This table collects the calculated mean nearest-neighbour distance and density of 7 crystals that contain vanadium. All values come from PBEsol calculations carried out in the unnamed plane-wave code.

\begin{tabular}{lrrr}
\hline
crystal & structure & mean nearest-neighbour distance (Å) & density (g/cm³) \\
\hline
NbV2As & Ama2 & 2.4678 & 7.96 \\
V3Fe3Sn2 & P-6m2 & 2.5257 & 8.26 \\
HfVCd & I4mm & 2.8575 & 10.53 \\
V5Ni4Pt4Ge3 & Pm & 2.4812 & 11.75 \\
VNiPt & Pmmm & 2.5388 & 13.31 \\
ZrHfNbVO8 & I-4 & 1.9394 & 7.04 \\
V2Fe2BiAs & P-4m2 & 2.4289 & 9.15 \\
\hline
\end{tabular}

The values of density span the interval between ZrHfNbVO8, with 7.04 g/cm³, and VNiPt, with 13.31 g/cm³. Crystals with a larger mean nearest-neighbour distance tend to have a higher density as well. One departure from the tendency involves NbV2As and V2Fe2BiAs. Although NbV2As has the larger mean nearest-neighbour distance of the two, at 2.4678 Å against 2.4289 Å, its density of 7.96 g/cm³ is lower than the 9.15 g/cm³ of V2Fe2BiAs.